## Computed density, effective electron mass and effective hole mass for crystals of space group P6_3mc

Below are calculated density, effective electron mass and effective hole mass for 8 crystals of space group P6_3mc. The values come from LDA calculations run in GPAW 26.7.0.

| crystal | density (g/cm³) | electron mass (mₑ) | hole mass (mₑ) |
|---|---|---|---|
| BiTeF | 7.760 | 0.3 | 0.37 |
| TaAlC2 | 7.653 | 0.4 | 0.69 |
| ZnHgS2 | 6.406 | 0.1 | 0.17 |
| MoSeS | 6.345 | 0.5 | 0.80 |
| ZrSiC2 | 4.648 | 0.5 | 0.71 |
| GaS | 4.066 | 0.4 | 0.35 |
| SiC | 3.269 | 0.5 | 0.64 |
| Al2SeS | 3.057 | 0.5 | 0.47 |

Crystals with a larger effective electron mass tend to have a lower density. MoSeS and GaS do not follow this: MoSeS has the larger effective electron mass (0.5 mₑ against 0.4 mₑ), but its density is higher (6.345 g/cm³ against 4.066 g/cm³). The highest density belongs to BiTeF and the lowest density to Al2SeS.